This table gives the ionisation energy, band gap and electron affinity of 6 films with (110) faces. The values are results of calculations with optB88-vdW in SIESTA 5.4.2. Each structure had first been relaxed with a different method, r2SCAN.

```
crystal        crystal structure             film  ionisation energy (eV)  band gap (eV)  electron affinity (eV)
Al4CO4(110)               Cmc2_1            9.6 Å                   4.320            0.2                   4.153
InSb(110)            zinc blende           11.5 Å                   4.534            0.6                   3.980
ZnSnSb2(110)               I-42d            4.4 Å                   4.846            0.6                   4.290
Ba2MgSO6(110)              Fm-3m            8.2 Å                   4.765            1.1                   3.629
SiGe(110)            zinc blende  7.9 Å, H-capped                   4.711            1.4                   3.323
Rb2SiF6(110)               Fm-3m            9.1 Å                   8.128            6.9                   1.258
```

At the top of the range lies ZnSnSb2(110), with an electron affinity of 4.290 eV. At the bottom lies Rb2SiF6(110), with 1.258 eV. On the whole, the band gap is smaller where the electron affinity is larger. This is a tendency, not a law. ZnSnSb2(110) is an exception. Its electron affinity is larger than that of Al4CO4(110) (4.290 eV against 4.153 eV). Yet its band gap, 0.6 eV, is larger than that of Al4CO4(110), 0.2 eV.